Calculated with PBE in VASP 6.6.1, the mean nearest-neighbour distance and formation energy of 8 crystals that contain aluminium are collected in the table below.

| crystal | structure | mean nearest-neighbour distance (Å) | formation energy (eV/atom) |
|---|---|---|---|
| MgHfAl2O6 | Pmma | 1.93 | -3.002 |
| ScAl2GaN4 | R-3m | 2.10 | -1.030 |
| AlIn4BAs5P | Cm | 2.43 | -0.108 |
| AlCuAg | Imm2 | 2.62 | -0.104 |
| AlGa2InSb4 | P-4m2 | 2.72 | -0.138 |
| TaAl2 | P6_222 | 2.72 | -0.067 |
| Al5Mo | R-3c | 2.73 | -0.238 |
| Al4Sn | R-3m | 2.86 | 0.132 |

Crystals with a larger mean nearest-neighbour distance mostly have a higher formation energy as well. The tendency fails for Al5Mo and AlCuAg. Although Al5Mo has the larger mean nearest-neighbour distance, 2.73 Å against 2.62 Å, its formation energy of -0.238 eV/atom is lower than the -0.104 eV/atom of AlCuAg.